Results for crystals of space group Pm that contain carbon: lattice parameter b and maximum zone-centre phonon frequency without LO shift

The table below holds the lattice parameter b and maximum zone-centre phonon frequency without LO shift of 9 crystals of space group Pm that contain carbon. All values were calculated with PET-OMAD-S in UPET.

\begin{tabular}{lrr}
\hline
crystal & b (Å) & max. phonon at Γ, no LO shift (cm⁻¹) \\
\hline
Ta4Ge3C & 2.91 & 626.35 \\
ZrHf3CN3 & 3.16 & 691.70 \\
ScRh6C2S2 & 3.25 & 703.11 \\
Ta2NbCN2 & 2.91 & 737.87 \\
Hf2Ta3V3C8 & 4.39 & 750.42 \\
Si4GeSn2C5 & 3.18 & 816.20 \\
ZrSiC2 & 3.28 & 844.74 \\
Si3Ge2SnC2 & 3.04 & 864.93 \\
Si7GeC8 & 3.10 & 891.65 \\
\hline
\end{tabular}

No evident pattern links the maximum zone-centre phonon frequency without LO shift to the lattice parameter b among these crystals.

Calculations of this kind do not show whether all of these crystals can be made, and some exist only on paper.